## Calculated band gap and effective electron mass of crystals that contain oxygen

The table lists the band gap and effective electron mass of 11 crystals that contain oxygen, calculated with r2SCAN in VASP 6.6.1. Structural relaxation was carried out separately, with PBEsol, before these values were calculated. The mean atomic mass given for each crystal follows from its formula alone.

```
crystal	structure	mean atomic mass (u)	band gap (eV)	electron mass (mₑ)
KHf2BiO6	P4/mmm	70	2.63	0.47
LaIn2BiO6	R32	67	2.28	0.65
ZrHfO4	I-4m2	56	4.66	0.67
Zr3HfO8	I-42m	48	4.70	0.84
WMoO6	P42_12	47	0.75	0.24
YZnGaO4	R3m	41	2.88	0.37
ZrGeO4	P-4m2	38	1.56	0.29
AlInO3	R3c	38	3.10	0.31
LuNbSi2O8	I-4m2	38	3.26	2.20
Li5AsO	F-43m	18	0.98	0.17
Na2LiN3O6	Imm2	16	2.54	3.83
```

Zr3HfO8 has the largest band gap in the table, at 4.70 eV, while WMoO6 has the smallest, at 0.75 eV. As a rule, though not always, a larger effective electron mass comes with a larger band gap. LaIn2BiO6 does not follow this pattern: its effective electron mass is larger than that of AlInO3 (0.65 mₑ against 0.31 mₑ), yet its band gap is smaller (2.28 eV against 3.10 eV). Crystals that contain hafnium, of which there are 3, have a mean band gap of 4.00 eV. The rest average 2.17 eV.